**Results for crystals of three elements: mean nearest-neighbour distance and Poisson's ratio**

The table covers 9 crystals of three elements. Their mean nearest-neighbour distance and Poisson's ratio were obtained from calculations with MACE-MPA-0 in MACE.

| crystal | structure | mean nearest-neighbour distance (Å) | Poisson's ratio |
|---|---|---|---|
| ZnFe2B2 | Cmmm | 2.01 | 0.225 |
| Al4GaSb5 | R3m | 2.69 | 0.293 |
| Co4NiCu | Cm | 2.45 | 0.295 |
| TaAlIr2 | P4/mmm | 2.66 | 0.301 |
| Ba3Sc2O6 | I4/mmm | 2.23 | 0.303 |
| TaNbN2 | C2 | 2.22 | 0.313 |
| Ni4Cu5Pt | P4/mmm | 2.48 | 0.375 |
| Co3Ir2Si10 | C2/m | 2.32 | 0.387 |
| Fe2CoNi | I-4m2 | 2.49 | 0.389 |

In the table, ZnFe2B2 has the smallest mean nearest-neighbour distance, 2.01 Å, and Al4GaSb5 the largest, 2.69 Å. The Poisson's ratio does not follow the mean nearest-neighbour distance in any clear way.